Given below: maximum zone-centre phonon frequency without LO shift, density and estimated Vickers hardness of 10 crystals that contain indium. All values were calculated with PET-OMAD-S, using UPET.

| crystal | structure | max. phonon at Γ, no LO shift (cm⁻¹) | density (g/cm³) | estimated Vickers hardness (GPa) |
|---|---|---|---|---|
| In5Sb3As2 | I-4m2 | 202.65 | 5.7 | 3 |
| Ga3InSb3As | R3m | 218.14 | 5.6 | 4 |
| GaInBAs3 | P3m1 | 607.41 | 5.5 | 5 |
| In6As5P | P3m1 | 309.81 | 5.5 | 4 |
| Ga3In5Sb5P3 | Pm | 309.53 | 5.4 | 3 |
| AlIn6As7 | I-4m2 | 334.60 | 5.4 | 4 |
| In4BP5 | Cm | 671.86 | 4.7 | 5 |
| Al4InSb5 | R3m | 325.06 | 4.6 | 4 |
| Ga2In3P5 | I-4m2 | 348.86 | 4.6 | 5 |
| Al2Ga2InP5 | Imm2 | 452.45 | 3.6 | 6 |

Of all entries, In4BP5 has the highest maximum zone-centre phonon frequency without LO shift and In5Sb3As2 the lowest: 671.86 cm⁻¹ and 202.65 cm⁻¹. Maximum zone-centre phonon frequency without LO shift and estimated Vickers hardness mostly rise together: a higher maximum zone-centre phonon frequency without LO shift usually means a higher estimated Vickers hardness. This does not hold for In4BP5 and Al2Ga2InP5. The maximum zone-centre phonon frequency without LO shift of In4BP5, 671.86 cm⁻¹, exceeds the 452.45 cm⁻¹ of Al2Ga2InP5, but the estimated Vickers hardness of In4BP5 is lower: 5 GPa against 6 GPa.